Scope: 8 crystals of space group P3m1 that contain selenium. Quantities: lattice parameter a, elastic constant C33 and elastic constant C12. Method: SevenNet-l3i5+D3(BJ), run in SevenNet.

```json
[
  {"crystal": "MgCd3Te2Se2", "a (Å)": 4.454, "C33 (GPa)": 67, "C12 (GPa)": 38.6},
  {"crystal": "GaIn3Se4", "a (Å)": 3.980, "C33 (GPa)": 36, "C12 (GPa)": 31.5},
  {"crystal": "Al2Ga6TeSe7", "a (Å)": 3.803, "C33 (GPa)": 31, "C12 (GPa)": 29.6},
  {"crystal": "TiSnSe4", "a (Å)": 3.683, "C33 (GPa)": 26, "C12 (GPa)": 37.4},
  {"crystal": "Ga4TeSe3", "a (Å)": 3.846, "C33 (GPa)": 37, "C12 (GPa)": 28.0},
  {"crystal": "Zn2Cd5HgSe8", "a (Å)": 4.243, "C33 (GPa)": 85, "C12 (GPa)": 43.7},
  {"crystal": "MgZnSe2", "a (Å)": 4.095, "C33 (GPa)": 95, "C12 (GPa)": 44.9},
  {"crystal": "GaIn3Te2Se2", "a (Å)": 4.092, "C33 (GPa)": 27, "C12 (GPa)": 23.1}
]
```

MgCd3Te2Se2 has the largest lattice parameter a in the table, 4.454 Å, and TiSnSe4 the smallest, 3.683 Å. As a rule, the elastic constant C33 is higher for the crystals whose lattice parameter a is larger. One exception is MgCd3Te2Se2 against MgZnSe2: MgCd3Te2Se2 has the larger lattice parameter a (4.454 Å against 4.095 Å), yet its elastic constant C33 is lower (67 GPa against 95 GPa). With a lattice parameter a of 4.095 Å for MgZnSe2 and 4.092 Å for GaIn3Te2Se2, the two are almost equal in lattice parameter a. Their elastic constant C33, at 95 GPa and 27 GPa, is not.